### Computed density, elastic constant C12 and band gap of crystals that contain zinc

The table lists the density, elastic constant C12 and band gap of 7 crystals that contain zinc, calculated with PBE+D3(BJ) in the unnamed plane-wave code.

| crystal | density (g/cm³) | C12 (GPa) | band gap (eV) |
|---|---|---|---|
| ZnCd3Br2Cl6 (P3m1) | 4.3 | 25.42 | 2.9 |
| Zn3CdBr2Cl6 (P3m1) | 4.1 | 29.72 | 3.1 |
| ZnCl2 (R-3m) | 3.5 | 29.87 | 4.2 |
| Zn2BrCl3 (P3m1) | 3.9 | 30.97 | 3.2 |
| ZnH2O2 (P-3m1) | 4.0 | 70.57 | 2.5 |
| ZnSiN2 (R3m) | 4.8 | 116.69 | 0.7 |
| ZnO (zinc blende) | 5.6 | 123.58 | 0.7 |

The table shows a tendency for the elastic constant C12 to decrease as the band gap increases. ZnCl2 breaks the pattern relative to ZnCd3Br2Cl6. Its band gap is larger (4.2 eV against 2.9 eV), and still its elastic constant C12 is higher (29.87 GPa against 25.42 GPa). The elastic constant C12 peaks at 123.58 GPa for ZnO and bottoms out at 25.42 GPa for ZnCd3Br2Cl6.